Calculations with PET-MAD-S 1.6 in UPET 0.3.1 provide the formation energy and maximum zone-centre phonon frequency without LO shift of the 10 crystals of space group Amm2 shown in the table below.

```
crystal     formation energy (eV/atom)  max. phonon at Γ, no LO shift (cm⁻¹)
Na4Hg2SbAs                       −0.32                                   198
Zr3TiN2                          −1.41                                   543
Nb3V2CN4                         −1.14                                   639
ZrTiTa2Si2                       −0.27                                   383
Hf3Ti2NbN6                       −1.82                                   628
Sc2Ga3InN6                       −0.78                                   693
Y2Mg3Ag5                         −0.08                                   298
TaWMoN3                          −0.65                                   542
GaIn3Sb3As                       −0.26                                   206
HfTi3N2                          −1.44                                   612
```

A higher formation energy is, for the most part, accompanied by a lower maximum zone-centre phonon frequency without LO shift. One departure concerns Sc2Ga3InN6 and HfTi3N2. With a formation energy of −0.78 eV/atom, Sc2Ga3InN6 exceeds HfTi3N2 (−1.44 eV/atom), while its maximum zone-centre phonon frequency without LO shift, at 693 cm⁻¹, is higher than that of HfTi3N2, at 612 cm⁻¹. Within this set, the highest formation energy belongs to Y2Mg3Ag5 (−0.08 eV/atom), while the lowest formation energy is found for Hf3Ti2NbN6 (−1.82 eV/atom).